For this exercise we computed the ionisation energy, band gap and electron affinity of 11 films that contain gallium with PBE, using SIESTA 5.4.2, and collected the results in the following table. The structures entering these calculations come from an earlier relaxation with PBEsol.

```
crystal            crystal structure    film  ionisation energy (eV)  band gap (eV)  electron affinity (eV)
AlGa2P3(100)                    Imm2   5.8 Å                   5.398            0.4                   4.986
GaAlSb2(11-20)                   R3m  10.9 Å                   4.508            0.5                   3.975
Al2GaIn2P5(11-20)                R3m   6.0 Å                   5.356            0.6                   4.787
Ga2SbAs(11-20)                   R3m   4.2 Å                   4.872            1.3                   3.528
GaInO3(10-10)               P6_3/mmc   5.8 Å                   6.230            1.4                   4.826
GaN(110)                 zinc blende  11.1 Å                   5.628            1.6                   3.981
AlGaInAs3(11-20)                P3m1   4.1 Å                   5.234            1.8                   3.471
MgGaInO4(11-20)                  R3m   8.4 Å                   5.834            1.8                   4.000
Ga3InAs4(010)                     Cm   4.1 Å                   5.368            1.8                   3.524
SrLaGaO4(100)                   I4mm   5.8 Å                   4.056            2.3                   1.796
ScAl2Ga3N6(10-10)               P31m  14.5 Å                   5.855            2.4                   3.443
```

The band gap is largest for ScAl2Ga3N6(10-10), at 2.4 eV, and smallest for AlGa2P3(100), at 0.4 eV. As a rule, though not without exceptions, the crystals whose band gap is larger are those whose electron affinity is smaller. You can see an exception in GaInO3(10-10) and GaAlSb2(11-20): GaInO3(10-10) has the larger band gap of the two, 1.4 eV compared with 0.5 eV, and still its electron affinity (4.826 eV) is larger than that of GaAlSb2(11-20) (3.975 eV). Another counterexample is found in MgGaInO4(11-20) and Ga2SbAs(11-20), since MgGaInO4(11-20) has the larger band gap of the two (1.8 eV, compared with 1.3 eV for Ga2SbAs(11-20)) and yet its electron affinity, 4.000 eV, is larger than the 3.528 eV of Ga2SbAs(11-20).